We consider 8 fluorine-doped crystals. For each of them, distance to the site's neighbours and change in volume per atom were calculated with MACE-MPA-0, using MACE 0.3.16.

\begin{tabular}{lrrrr}
\hline
crystal & crystal structure & defect & mean distance to neighbours (Å) & change in volume (\%) \\
\hline
Na6MgO4 & P6\_3mc & F-doped, cell of 44 atoms & 2.05 & 1.981 \\
Ba2ZrPbO6 & P4/mmm & F-doped, cell of 40 atoms & 2.23 & 1.020 \\
MgZn2O3 & P6\_3mc & F-doped, cell of 36 atoms & 2.24 & 1.829 \\
ZnO & I4/mmm & F-doped, −0.8\% biaxial strain in the (001) plane, cell of 32 atoms & 2.27 & 1.593 \\
Nb2Cu3O8 & P-1 & F-doped, cell of 26 atoms & 2.28 & 1.192 \\
ZrO2 & rutile & F-doped, cell of 24 atoms & 2.30 & 0.720 \\
TaC & I4/mmm & F-doped, −2\% biaxial strain in the (001) plane, cell of 32 atoms & 2.38 & 1.291 \\
Bi2SO2 & I4/mmm & F-doped, cell of 25 atoms & 2.47 & -0.312 \\
\hline
\end{tabular}

Next we compare the change in volume per atom with the distance to the site's neighbours. Crystals with a larger change in volume per atom mostly have a smaller distance to the site's neighbours. An exception to the trend: F-doped ZnO has a larger change in volume per atom than F-doped Ba2ZrPbO6 (1.593 % against 1.020 %), but a larger distance to the site's neighbours (2.27 Å against 2.23 Å). For F-doped Bi2SO2 the distance to the site's neighbours is 2.47 Å, the largest value in the table. For F-doped Na6MgO4 it is 2.05 Å, the smallest value.